**Results for crystals of two elements: minimum optical phonon frequency and maximum zone-centre phonon frequency without LO shift**

For 9 crystals of two elements, we calculated the minimum optical phonon frequency and maximum zone-centre phonon frequency without LO shift with PET-OMat-S, using UPET. The results are collected in the table below. The mean atomic mass needs no calculation beyond the formula of each crystal.

| crystal | structure | mean atomic mass (u) | min. optical phonon at Γ (cm⁻¹) | max. phonon at Γ, no LO shift (cm⁻¹) |
|---|---|---|---|---|
| Ta2O5 | Pmmn | 63 | 22 | 976.01 |
| MoP | P6_3/mmc | 63 | 117 | 450.43 |
| SiSn | Cm | 73 | 32 | 408.86 |
| SiSn3 | P3m1 | 96 | 37 | 309.75 |
| V2W | I4/mmm | 95 | 194 | 265.04 |
| SiGe | I-4m2 | 50 | 125 | 241.99 |
| PtGe | Pnma | 134 | 25 | 239.35 |
| Pt9Re | P-6m2 | 194 | 16 | 198.31 |
| Ag5Au4 | I4/mmm | 147 | 67 | 141.03 |

The mean atomic mass and the maximum zone-centre phonon frequency without LO shift largely run against each other here: a higher mean atomic mass usually comes with a lower maximum zone-centre phonon frequency without LO shift. Compare SiSn and SiGe. SiSn has the higher mean atomic mass, 73 u against 50 u, yet the maximum zone-centre phonon frequency without LO shift of SiSn, at 408.86 cm⁻¹, is higher than the 241.99 cm⁻¹ of SiGe.